This brief collects calculated values of band gap and ionisation energy for 6 films with (001) faces that contain sulfur. All calculations were done with r2SCAN in VASP 6.6.1. Structural relaxation was done beforehand, with PBE.

| crystal | crystal structure | film | band gap (eV) | ionisation energy (eV) |
|---|---|---|---|---|
| PtSiS(001) | P2_13 | 11.7 Å | 0.729 | 5.669 |
| PbS(001) | rock salt | 18.0 Å | 1.448 | 4.646 |
| KSbS2(001) | C2/c | 5.9 Å | 1.744 | 5.080 |
| Ge5S2O8(001) | – | 9 Å, S at the surface | 1.889 | 7.243 |
| Si5S2O8(001) | – | 9 Å, S at the surface | 3.329 | 7.385 |
| MgS(001) | rock salt | 7.8 Å | 3.391 | 5.839 |

At 3.391 eV, the band gap of MgS(001) is the largest in the set. At the other end is PtSiS(001), with 0.729 eV. In most cases, a crystal whose band gap is larger also has a higher ionisation energy. For PbS(001) and PtSiS(001), the relation is reversed. The band gap of PbS(001) is larger (1.448 eV against 0.729 eV), but its ionisation energy is lower (4.646 eV against 5.669 eV). A similar band gap does not mean a similar ionisation energy. For Si5S2O8(001) and MgS(001), the band gap is 3.329 eV and 3.391 eV, while the ionisation energy is 7.385 eV and 5.839 eV.